The densities of states near the Fermi level of crystals of space group P3m1

The table covers 10 crystals of space group P3m1. Its columns give the densities of states near the Fermi level, as calculated with PBE in FLEUR. Before the calculations, all structures were relaxed with r2SCAN. Unlike the other values, the mean atomic mass follows directly from the formula.

| crystal | mean atomic mass (u) | DOS within 0.2 eV of the Fermi level (states/eV per atom) |
|---|---|---|
| TiNbVN3 | 39 | 0.571 |
| Ti2AlCu | 47 | 0.577 |
| TaSiC2 | 58 | 0.482 |
| TaWSi2C4 | 59 | 0.400 |
| AlMo | 61 | 0.895 |
| HfNb3Al2C2 | 67 | 0.372 |
| Ti2AlPt | 79 | 0.780 |
| Ge4SnPb | 103 | 0.122 |
| TaAl | 104 | 0.725 |
| TaW | 182 | 0.884 |

The density of states near the Fermi level of AlMo is 0.895 states/eV per atom. This is the highest value in the table. The density of states near the Fermi level of Ge4SnPb is the lowest, at 0.122 states/eV per atom. In this table, the density of states near the Fermi level and the mean atomic mass show no clear relation. The table holds 3 crystals that contain carbon. The mean density of states near the Fermi level is 0.418 states/eV per atom for these and 0.651 states/eV per atom for the rest.